The table below covers 9 crystals with the cubic perovskite structure. Its columns give the lattice parameter a and band gap. None of these values was measured. They come from PBEsol calculations in the unnamed code. Unlike the other columns, the mean atomic mass depends only on the formula. With PBEsol, calculated band gaps tend to come out smaller than measured values.

| crystal | a (Å) | mean atomic mass (u) | band gap (eV) |
|---|---|---|---|
| SnPbO3 | 4.072 | 74.78 | 1.41 |
| KMnF3 | 4.181 | 30.21 | 1.05 |
| CaHfSe3 | 5.123 | 91.10 | 0.08 |
| VPbO3 | 3.845 | 61.23 | 0.00 |
| SrMoO3 | 3.950 | 46.31 | 0.00 |
| SrCrO3 | 3.789 | 37.52 | 0.00 |
| SrSnSe3 | 5.240 | 88.65 | 0.00 |
| CsHgBr3 | 5.532 | 114.64 | 0.00 |
| CrPbO3 | 3.827 | 61.44 | 0.00 |

In most cases a larger lattice parameter a goes with a higher mean atomic mass. Compare KMnF3 with CrPbO3. The lattice parameter a is 4.181 Å for KMnF3 and 3.827 Å for CrPbO3. By the tendency, you would expect the opposite of what we find: the mean atomic mass of KMnF3 is lower, 30.21 u against 61.44 u. CsHgBr3 has the largest lattice parameter a in the table, at 5.532 Å. SrCrO3 has the smallest lattice parameter a, at 3.789 Å.